For 9 crystals that contain tellurium we calculated the elastic constant C44, effective hole mass, Debye temperature and effective electron mass with PBEsol in VASP, and the table collects those values.

\begin{tabular}{lrrrr}
\hline
crystal & C44 (GPa) & hole mass (mₑ) & elastic Debye temperature (K) & electron mass (mₑ) \\
\hline
Cd5TeSe2S2 (I-4m2) & 22 & 0.2 & 188 & 0.059 \\
MgZn2TeSe2 (P3m1) & 15 & 0.2 & 232 & 0.119 \\
Zn4Te3Se (P-43m) & 33 & 0.2 & 233 & 0.085 \\
Mg4TeSe3 (P3m1) & 12 & 0.5 & 218 & 0.187 \\
KInTe2 (I4/mcm) & 10 & 0.6 & 156 & 0.258 \\
Mg2ZnCdTe4 (P3m1) & 11 & 0.3 & 177 & 0.118 \\
Cd2TeSe (P-4m2) & 20 & 0.1 & 169 & 0.046 \\
NaAlCd2Te4 (I-42m) & 14 & 0.3 & 147 & 0.121 \\
K3NaTe2O6 (P-3) & 14 & 1.9 & 266 & 1.175 \\
\hline
\end{tabular}

The elastic constant C44 spans from 10 GPa for KInTe2 up to 33 GPa for Zn4Te3Se. There's a tendency here in the other direction. Where the elastic constant C44 is higher, the effective hole mass is usually smaller. Not every crystal fits, though. K3NaTe2O6 has an elastic constant C44 of 14 GPa against 11 GPa for Mg2ZnCdTe4, but its effective hole mass, at 1.9 mₑ, is larger than the 0.3 mₑ of Mg2ZnCdTe4. For the elastic constant C44, the 5 crystals that contain selenium give a mean of 20 GPa, and all the others a mean of 12 GPa.